Crystals that contain nickel: computed density of states near the Fermi level and volume per atom

Below are 15 crystals that contain nickel with their density of states near the Fermi level and volume per atom. The values were calculated with vdW-DF3-opt1, using Quantum ESPRESSO. The mean atomic mass is not an output of the calculations but is fixed by the formula.

| crystal | mean atomic mass (u) | DOS within 0.2 eV of the Fermi level (states/eV per atom) | volume per atom (Å³) |
|---|---|---|---|
| TaAlNi2 (Heusler) | 81 | 0.579 | 13.1 |
| Al3Ni2Rh (P-3m1) | 50 | 0.543 | 12.5 |
| NiAuSn (I4/mmm) | 125 | 0.662 | 17.2 |
| ZrNiGe2 (P4/nmm) | 74 | 0.637 | 15.9 |
| AlNi (CsCl type) | 43 | 0.405 | 11.8 |
| HfAlNi2 (Heusler) | 81 | 0.704 | 13.8 |
| V3Ni2 (I4/mmm) | 54 | 0.914 | 11.8 |
| NiPd2IrSi4 (Pm) | 72 | 0.243 | 14.0 |
| AlNi (P2_13) | 43 | 0.350 | 12.0 |
| Al3CoNi2 (P-3m1) | 43 | 0.635 | 11.7 |
| Al2Ni3Cu (P4/mmm) | 49 | 0.504 | 11.4 |
| NiPdSn (I4/mmm) | 95 | 0.686 | 15.9 |
| ZrAlNi2 (P6_3/mmc) | 59 | 0.707 | 14.3 |
| NiW (Pmma) | 121 | 0.750 | 13.0 |
| NiPd2RuSi4 (Pm) | 61 | 0.244 | 13.7 |

The volume per atom ranges from 11.4 Å³ for Al2Ni3Cu to 17.2 Å³ for NiAuSn. On the whole, the mean atomic mass is higher where the volume per atom is larger.

ZrAlNi2 and NiW go against this. The volume per atom of ZrAlNi2 is larger (14.3 Å³ against 13.0 Å³), but its mean atomic mass is lower (59 u against 121 u). The 8 crystals that contain aluminium have a mean volume per atom of 12.6 Å³. For the others the mean is 14.5 Å³.